### Crystals of four elements: computed density of states near the Fermi level, degree of spin polarisation near the Fermi level and maximum atomic spin moment

The table below lists the density of states near the Fermi level, degree of spin polarisation near the Fermi level and maximum atomic spin moment of 12 crystals of four elements, calculated with PBEsol in GPAW with local orbitals. Unlike the other columns, the mean atomic mass is taken from the formula rather than from the calculations.

| crystal | structure | DOS within 0.2 eV of the Fermi level (states/eV per atom) | mean atomic mass (u) | degree of spin polarisation (%) | max. spin moment of an atom (μB) |
|---|---|---|---|---|---|
| FeRuBi2O6 | R3 | 0.630 | 67.1 | 26.8 | 3.535 |
| Fe2BiAsO6 | R3 | 0.402 | 49.2 | 99.9 | 3.485 |
| Fe2BiPO6 | R3m | 0.355 | 44.8 | 99.4 | 3.398 |
| Mn6Zn2SeC | P4/mmm | 0.858 | 55.1 | 38.6 | 2.907 |
| NbFeCo3Cu3 | P-4m2 | 0.600 | 64.5 | 62.6 | 2.741 |
| SrHfFe4Ge4 | C2/m | 0.646 | 78.0 | 2.2 | 1.855 |
| CoCu2SnS4 | I-42m | 0.449 | 54.1 | 44.0 | 1.837 |
| RuGePb2O6 | I4/m | 0.519 | 68.4 | 60.2 | 1.068 |
| AlRuBi2O6 | R-3 | 0.448 | 64.2 | 79.9 | 0.675 |
| Cu2SiPbO6 | R3 | 0.488 | 45.8 | 94.7 | 0.615 |
| Sr2CdMoS6 | I4/m | 0.612 | 57.6 | 40.6 | 0.517 |
| HfCoIrSi2 | Cmme | 0.463 | 97.2 | 5.2 | 0.168 |

The lowest degree of spin polarisation near the Fermi level is obtained for SrHfFe4Ge4 (2.2 %) and the highest degree of spin polarisation near the Fermi level for Fe2BiAsO6 (99.9 %). Degree of spin polarisation near the Fermi level and mean atomic mass run roughly against each other: the crystals with a higher degree of spin polarisation near the Fermi level mostly have a lower mean atomic mass.

An exception is found for NbFeCo3Cu3 and Mn6Zn2SeC: NbFeCo3Cu3 has the higher degree of spin polarisation near the Fermi level of the two (62.6 % against 38.6 %), yet its mean atomic mass is higher (64.5 u against 55.1 u). A mean degree of spin polarisation near the Fermi level of 76.8 % is obtained for the 6 crystals that contain oxygen, compared with 32.2 % for the others.